### Calculated density, volume per atom and minimum direct gap for a set of crystals of space group R-3

We report density, volume per atom and minimum direct gap of 7 crystals of space group R-3, all computed with PBEsol using the unnamed code.

```
crystal,density (g/cm³),volume per atom (Å³),minimum direct gap (eV)
CdWF6,3.736,22.79,0.651
NaBiO3,6.415,14.49,1.405
CdGeO3,6.823,11.34,1.800
C,3.600,5.54,4.713
MgTiF6,2.709,14.26,4.721
MgZrF6,2.992,15.92,6.939
MgHfF6,4.162,15.80,7.582
```

The volume per atom is largest for CdWF6, at 22.79 Å³, and smallest for C, at 5.54 Å³. No clear trend links the density to the volume per atom for these crystals.

Mean atomic mass over volume per atom gives the density. In u and Å³, a factor of 1.6605 converts it to g/cm³. With only one element changing down its group, the volume per atom goes up and down: MgTiF6 14.26 Å³, MgZrF6 15.92 Å³, MgHfF6 15.80 Å³.